### Computed density and volume per atom for crystals of the Cu3Au type

The table lists the density and volume per atom of 15 crystals of the Cu3Au type, which we calculate with rev-vdW-DF2 in CP2K 2026.2.

| crystal | density (g/cm³) | volume per atom (Å³) |
|---|---|---|
| Cu3Pt | 12.373 | 12.942 |
| PtRh3 | 14.588 | 14.337 |
| Pt3Rh | 18.928 | 15.092 |
| HfRh3 | 13.330 | 15.173 |
| InIr3 | 18.301 | 15.685 |
| CdPt3 | 17.732 | 16.333 |
| LuPd3 | 12.319 | 16.655 |
| ZnAg3 | 9.618 | 16.789 |
| YPt3 | 16.196 | 17.280 |
| Ti3Nb | 5.664 | 17.335 |
| LuAl3 | 5.851 | 18.158 |
| LuGa3 | 8.695 | 18.339 |
| YGa3 | 6.348 | 19.493 |
| LuIn3 | 8.980 | 24.011 |
| YPb3 | 9.796 | 30.111 |

The largest volume per atom belongs to YPb3, with 30.111 Å³. At the other end, the volume per atom of Cu3Pt is smallest, with 12.942 Å³. A higher density largely goes together with a smaller volume per atom, though not for every pair of crystals. The tendency does not hold for YPb3 and Ti3Nb. With a density of 9.796 g/cm³, YPb3 exceeds Ti3Nb (5.664 g/cm³) in this respect, but its volume per atom of 30.111 Å³ is larger than that of Ti3Nb, which is 17.335 Å³. Although YPb3 has the larger volume per atom, it is the denser of the two because its atoms are heavier on average, with a mean atomic mass of 178 u against 59 u for Ti3Nb. Since density is the mean atomic mass divided by the volume per atom, this difference in mass accounts for the result. Moving one element down its group gives the series LuAl3 18.158 Å³, LuGa3 18.339 Å³, LuIn3 24.011 Å³, and the volume per atom grows at each step.